## Calculated band gaps of crystals that contain aluminium

For 16 crystals that contain aluminium we calculated the band gaps with HSE06+D3(BJ)-ATM, using the unnamed code. The results are collected in the table below. Prior to these calculations, all structures were relaxed with PBEsol. The mean atomic mass given in the table is derived from the composition alone and is not a result of the calculations.

```json
[
  {"crystal": "Al2O3", "structure": "Pbcn", "band gap (eV)": 7.409, "mean atomic mass (u)": 20.39},
  {"crystal": "Al4SnO8", "structure": "C2/m", "band gap (eV)": 5.382, "mean atomic mass (u)": 27.28},
  {"crystal": "ScZnAlO4", "structure": "R3m", "band gap (eV)": 5.096, "mean atomic mass (u)": 28.76},
  {"crystal": "Sc2AlGa4InO12", "structure": "P1", "band gap (eV)": 4.489, "mean atomic mass (u)": 35.13},
  {"crystal": "ScAl2Ga3N6", "structure": "P3m1", "band gap (eV)": 3.860, "mean atomic mass (u)": 32.68},
  {"crystal": "SrHfAl2O6", "structure": "P4/mmm", "band gap (eV)": 3.604, "mean atomic mass (u)": 41.61},
  {"crystal": "YAl2Ga3N6", "structure": "P3m1", "band gap (eV)": 3.237, "mean atomic mass (u)": 36.34},
  {"crystal": "SrZrAl2O6", "structure": "P4/mmm", "band gap (eV)": 3.091, "mean atomic mass (u)": 32.88},
  {"crystal": "AlGaCu2O4", "structure": "P-3m1", "band gap (eV)": 2.844, "mean atomic mass (u)": 35.97},
  {"crystal": "Ga3AlAs4", "structure": "R3m", "band gap (eV)": 1.601, "mean atomic mass (u)": 66.98},
  {"crystal": "SrTiAl2O6", "structure": "P4/mmm", "band gap (eV)": 1.279, "mean atomic mass (u)": 28.54},
  {"crystal": "AlIn5N6", "structure": "P3m1", "band gap (eV)": 1.044, "mean atomic mass (u)": 57.09},
  {"crystal": "AlIn2Sb3", "structure": "Imm2", "band gap (eV)": 0.966, "mean atomic mass (u)": 103.65},
  {"crystal": "AlGa2In3As6", "structure": "C222", "band gap (eV)": 0.962, "mean atomic mass (u)": 80.03},
  {"crystal": "AlGa2In3Sb6", "structure": "C222", "band gap (eV)": 0.657, "mean atomic mass (u)": 103.45},
  {"crystal": "Al2Ga3SbN6", "structure": "P3m1", "band gap (eV)": 0.000, "mean atomic mass (u)": 39.08}
]
```

A larger band gap is, on the whole, accompanied by a lower mean atomic mass. This tendency is not without exceptions. SrHfAl2O6 has a larger band gap than SrTiAl2O6 (3.604 eV against 1.279 eV), yet its mean atomic mass is higher (41.61 u against 28.54 u). Crystals that contain antimony, of which there are 3, show a mean band gap of 0.541 eV, against 3.377 eV for the rest of the table.